### Table of change in volume per atom, distance to the site's neighbours and gap between filled and empty levels for point defects in crystals that contain silicon

The table lists the change in volume per atom, distance to the site's neighbours and gap between filled and empty levels of 14 point defects in crystals that contain silicon, which we calculate with HSE06 in the unnamed plane-wave code.

| crystal | crystal structure | defect | change in volume (%) | mean distance to neighbours (Å) | gap between filled and empty levels (eV) |
|---|---|---|---|---|---|
| SiO2 | P4_12_12 | Pb-doped, cell of 24 atoms | 5.0 | 2.013 | 4.392 |
| MgSiN2 | Pna2_1 | Se-doped, cell of 32 atoms | 5.4 | 2.308 | 1.468 |
| CdCuAgSiTe4 | I-4 | 12.5% Pb | 2.5 | 3.068 | 0.000 |
| Ca2SiO4 | I4/mmm | H-doped, cell of 35 atoms | 1.1 | 1.843 | 1.091 |
| Y2Si2O7 | P2_1/m | Ge-doped, cell of 44 atoms | 0.9 | 1.740 | 6.743 |
| ZnSiO3 | R-3 | 25% Sn | 7.0 | 2.013 | 4.975 |
| Si3N4 | P6_3/m | 16.7% Nb | 8.0 | 1.965 | 0.000 |
| CdSiP2 | I-42d | Mo-doped, cell of 40 atoms | −1.0 | 2.374 | 1.338 |
| TiFe4Si3 | P4/mmm | Sb-doped, cell of 32 atoms | 2.7 | 2.447 | 0.000 |
| Si2N2O | Cmc2_1 | 6.25% Ru | 1.7 | 1.894 | 2.869 |
| SiC | P6_3mc | 25% As | 17.9 | 2.319 | 0.000 |
| MgCu2SiSe4 | Pmn2_1 | S-doped, cell of 32 atoms | −1.0 | 2.323 | 2.165 |
| Ag2SiTe3 | Cmc2_1 | Au-doped, cell of 36 atoms | −0.4 | 2.756 | 1.185 |
| BaSi2 | Pnma | Ru-doped, cell of 24 atoms | −0.2 | 2.441 | 0.330 |

The distance to the site's neighbours does not follow the change in volume per atom in any clear way in this set.